Below are calculated electron affinity, ionisation energy and minimum direct gap for 9 films that contain magnesium. Method: revPBE, program: GPAW 26.7.0. Before these calculations, the structures had been relaxed with PBEsol.

```
crystal             crystal structure                     film  electron affinity (eV)  ionisation energy (eV)  minimum direct gap (eV)
Mg2Cd3O5(001)                       –  12 Å, Mg at the surface                    4.20                     4.8                      1.5
MgZnO2(11-20)                    P3m1                    8.2 Å                    3.41                     5.6                      2.2
MgZnCdTe3(10-10)               P6_3mc                    3.9 Å                    2.94                     5.2                      2.3
Mg2Zn2TeSe3(11-20)                  –   8 Å, Te at the surface                    3.34                     5.8                      2.5
MgZnHgS3(11-20)                  P3m1                    7.9 Å                    4.02                     6.0                      2.0
MgZn2HgS4(11-20)                 P3m1                    9.8 Å                    3.90                     5.9                      2.0
MgCd2AsP(11-20)                  P3m1                    6.3 Å                    4.61                     4.8                      0.3
MgZn2CdS4(11-20)                 P3m1                    3.9 Å                    3.06                     6.3                      3.2
MgZnSe2(11-20)                      –   8 Å, Se at the surface                    3.39                     6.0                      2.6
```

The minimum direct gap runs from 0.3 eV for MgCd2AsP(11-20) up to 3.2 eV for MgZn2CdS4(11-20). Crystals with a larger electron affinity mostly have a smaller minimum direct gap, though not in every case. This does not hold for MgZnSe2(11-20) and MgZnCdTe3(10-10), though: the electron affinity of MgZnSe2(11-20) is larger (3.39 eV compared with 2.94 eV), yet its minimum direct gap is larger than that of MgZnCdTe3(10-10) (2.6 eV compared with 2.3 eV).